For 12 crystals of three elements, we calculated the heat capacity at 300 K, volume per atom and Grüneisen parameter using PET-OMAD-S as implemented in UPET 0.3.1, and the results are collected here.

```
crystal	structure	isobaric heat capacity at 300 K (J/(K·mol of atoms))	volume per atom (Å³)	Grüneisen parameter at 300 K
Al3NiRu2	P-3m1	22	12.619	1.8
Hf3TiN4	Pm-3m	20	10.903	2.2
RbLaSe2	R-3m	25	33.172	0.9
HfTi3B8	P6/mmm	15	8.759	1.4
HfTeS	F-43m	24	26.613	0.9
Y2AgAu	Heusler	25	22.540	2.1
InBSb2	P-4m2	22	25.218	0.7
Ga2CdSe4	I-4	24	25.272	0.6
ScTi3N4	Pm-3m	18	9.653	2.2
Y4Se3S	Pm-3m	25	22.286	2.6
Sr2TeSe	P4/mmm	25	33.080	1.3
BeHgS2	R3m	22	19.124	0.7
```

The heat capacity at 300 K and the volume per atom broadly rise together: where the heat capacity at 300 K is higher, the volume per atom is mostly larger. The trend does not hold for Y2AgAu and HfTeS. Although Y2AgAu has the higher heat capacity at 300 K (25 J/(K·mol of atoms) versus 24 J/(K·mol of atoms)), its volume per atom of 22.540 Å³ is smaller than the 26.613 Å³ of HfTeS.